Calculations with TASK in GPAW gave the effective electron mass and minimum direct gap of 6 crystals that contain bromine, which are collected in the table below. The structures used here had previously been relaxed with r2SCAN. The mean atomic mass given in the table was not a result of the calculations but followed from the chemical formula.

```json
[
  {"crystal": "CsPbBr3 (cubic perovskite)", "electron mass (mₑ)": 0.251, "mean atomic mass (u)": 116.0, "minimum direct gap (eV)": 3.0},
  {"crystal": "Cs2AgBiBr6 (Fm-3m)", "electron mass (mₑ)": 0.313, "mean atomic mass (u)": 106.2, "minimum direct gap (eV)": 3.3},
  {"crystal": "CsSnBr3 (cubic perovskite)", "electron mass (mₑ)": 0.168, "mean atomic mass (u)": 98.3, "minimum direct gap (eV)": 1.3},
  {"crystal": "K2PtBr6 (Fm-3m)", "electron mass (mₑ)": 0.604, "mean atomic mass (u)": 83.6, "minimum direct gap (eV)": 1.7},
  {"crystal": "CsCaBr3 (cubic perovskite)", "electron mass (mₑ)": 0.817, "mean atomic mass (u)": 82.5, "minimum direct gap (eV)": 6.8},
  {"crystal": "Sc3C2Br (P-3m1)", "electron mass (mₑ)": 0.565, "mean atomic mass (u)": 39.8, "minimum direct gap (eV)": 1.2}
]
```

On the whole, where the effective electron mass was larger, the mean atomic mass was lower. This tendency did not hold for CsPbBr3 and CsSnBr3. Although CsPbBr3 had the larger effective electron mass (0.251 mₑ against 0.168 mₑ), its mean atomic mass of 116.0 u was higher than the 98.3 u of CsSnBr3. The effective electron mass ranged from 0.168 mₑ for CsSnBr3 to 0.817 mₑ for CsCaBr3.